**Band gap and effective hole mass of crystals that contain germanium**

The band gap and effective hole mass given below for 6 crystals that contain germanium come from calculations with vdW-DF2 in SIESTA. The geometries used here come from earlier relaxations with PBEsol. The mean atomic mass needs no calculation, as it follows from the formula alone.

| crystal | band gap (eV) | hole mass (mₑ) | mean atomic mass (u) |
|---|---|---|---|
| Si6Ge7Sn (R3) | 0.8 | 0.125 | 57 |
| SiGe (Imm2) | 0.7 | 0.144 | 50 |
| Hf3Ge3N8 (R3) | 1.2 | 1.384 | 62 |
| HfSiGe2O8 (C2/m) | 2.2 | 1.656 | 40 |
| HfGeO4 (Pmn2_1) | 3.6 | 3.342 | 53 |
| Rb4GeS4 (P-43m) | 2.1 | 5.545 | 60 |

The band gap tends to follow the effective hole mass, being larger for most crystals whose effective hole mass is larger. A counterexample is SiGe, whose effective hole mass (0.144 mₑ) is larger than that of Si6Ge7Sn (0.125 mₑ) but whose band gap (0.7 eV) is smaller than the value for Si6Ge7Sn (0.8 eV). The mean band gap is 2.3 eV among the 3 crystals that contain hafnium and 1.2 eV among those that do not.